### Crystals of three elements: minimum direct gaps

This table gives calculated values of the minimum direct gaps for 10 crystals of three elements. The calculations were carried out with PBEsol+D3(BJ) in GPAW. All structures had first been relaxed using PBE, and these calculations start from the relaxed geometries. While the other quantities were calculated, the mean atomic mass is obtained simply from the formula.

```
crystal,mean atomic mass (u),minimum direct gap (eV)
Ga2TlP3 (I-4m2),73,0.3
AlGa5P6 (Cm),47,1.6
CdSnF6 (R-3),43,3.8
Ga5InP6 (Cm),54,1.0
Ga4B3P7 (Cm),38,0.6
SrMg2P2 (P-3m1),40,2.1
Al4GaP5 (I-4),33,2.0
GaAlN2 (Cm),31,2.8
SiGeO4 (C2),27,4.5
GeSe4C (Cc),67,1.1
```

Crystals with a higher mean atomic mass tend to have a smaller minimum direct gap, although the relation is not strict. Not every pair follows this rule. With 47 u against 38 u, AlGa5P6 has a higher mean atomic mass than Ga4B3P7, but its minimum direct gap is larger: 1.6 eV compared with 0.6 eV.